### Calculated formation energy and net spin moment per atom for crystals of three elements

For 8 crystals of three elements the table gives formation energy and net spin moment per atom. The numbers were calculated with r2SCAN, run in VASP 6.6.1.

```json
[
  {"crystal": "VFeO4", "structure": "Cmcm", "formation energy (eV/atom)": -2.1636, "net moment per atom (μB)": 0.8},
  {"crystal": "TaCrN2", "structure": "P4/mmm", "formation energy (eV/atom)": -0.9530, "net moment per atom (μB)": 0.7},
  {"crystal": "Ga4CoIr3", "structure": "Im-3m", "formation energy (eV/atom)": -0.3890, "net moment per atom (μB)": 0.1},
  {"crystal": "Ti3WO8", "structure": "C2/m", "formation energy (eV/atom)": -3.0078, "net moment per atom (μB)": 0.2},
  {"crystal": "NiHgF3", "structure": "cubic perovskite", "formation energy (eV/atom)": -1.6793, "net moment per atom (μB)": 0.5},
  {"crystal": "K3MoI6", "structure": "Fm-3m", "formation energy (eV/atom)": -1.2212, "net moment per atom (μB)": 0.3},
  {"crystal": "Fe2CoSi", "structure": "F-43m", "formation energy (eV/atom)": -0.3300, "net moment per atom (μB)": 1.3},
  {"crystal": "NbAlCo2", "structure": "Heusler", "formation energy (eV/atom)": -0.4894, "net moment per atom (μB)": 0.5}
]
```

Fe2CoSi has the highest formation energy in the table, -0.3300 eV/atom, while Ti3WO8 has the lowest, -3.0078 eV/atom. In this table, formation energy and net spin moment per atom show no clear relation. Averaged over the 3 crystals that contain cobalt, the formation energy is -0.4028 eV/atom, against -1.8050 eV/atom for the rest.